Here I have collected band gap and ionisation energy for 8 films that contain zirconium. All values were calculated with PBE, using CP2K 2026.2. Structural relaxation was done beforehand with PBEsol.

| crystal | crystal structure | film | band gap (eV) | ionisation energy (eV) |
|---|---|---|---|---|
| ZrCdN2(10-10) | R-3m | 3.8 Å | 0.21 | 4.422 |
| Zr4As4C(100) | I4/mmm | 9.3 Å | 0.26 | 4.474 |
| ZrHfSe4(100) | I-4m2 | 5.3 Å | 0.79 | 5.888 |
| ZrHfS4(010) | P2_1/m | 7.5 Å | 1.20 | 5.585 |
| Cs2ZrI6(111) | Fm-3m | 13.3 Å | 1.81 | 5.441 |
| Zr5S2O8(101) | – | 15 Å, S at the surface | 2.24 | 7.243 |
| MgZr2O5(001) | Cmcm | 5.2 Å | 3.57 | 5.470 |
| ZrHfO4(010) | Pmmn | 3.6 Å | 3.74 | 6.347 |

- Zr5S2O8(101) has the highest ionisation energy here, at 7.243 eV, and ZrCdN2(10-10) the lowest, at 4.422 eV.
- On the whole, the ionisation energy rises with the band gap: where the band gap is larger, the ionisation energy is mostly higher too.
- Cs2ZrI6(111) and ZrHfSe4(100) go against this tendency. Cs2ZrI6(111) has the larger band gap (1.81 eV against 0.79 eV), yet its ionisation energy is lower (5.441 eV against 5.888 eV).
- The 3 crystals that contain oxygen have a mean ionisation energy of 6.353 eV, the others one of 5.162 eV.